# Ionisation energy and electron affinity of films that contain arsenic from calculation

Below are 7 films that contain arsenic. Their ionisation energy and electron affinity come from PBEsol calculations carried out in CP2K. Each crystal structure had been relaxed with r2SCAN beforehand.

| crystal | crystal structure | film | ionisation energy (eV) | electron affinity (eV) |
|---|---|---|---|---|
| Ga2BSbAs2(11-20) | P3m1 | 7.8 Å | 4.870 | 4.210 |
| AlAs(11-20) | wurtzite | 14.0 Å | 5.231 | 3.832 |
| GaInAs2(11-20) | P3m1 | 10.4 Å | 5.006 | 4.127 |
| Ga2AsN(100) | Pmn2_1 | 7.1 Å | 5.150 | 3.907 |
| Al4GaSb2As3(11-20) | R3m | 4.2 Å | 5.376 | 3.738 |
| Ga5As3P2(100) | Imm2 | 7.9 Å | 4.996 | 3.944 |
| Ga2BAs3(11-20) | P3m1 | 5.8 Å | 4.999 | 4.969 |

Of all entries, Al4GaSb2As3(11-20) has the highest ionisation energy (5.376 eV) and Ga2BSbAs2(11-20) has the lowest (4.870 eV). A larger electron affinity tends to go with a lower ionisation energy in this table. The tendency does not hold for GaInAs2(11-20) and Ga5As3P2(100). Although GaInAs2(11-20) has the larger electron affinity, 4.127 eV compared with 3.944 eV, its ionisation energy of 5.006 eV is higher than the 4.996 eV of Ga5As3P2(100).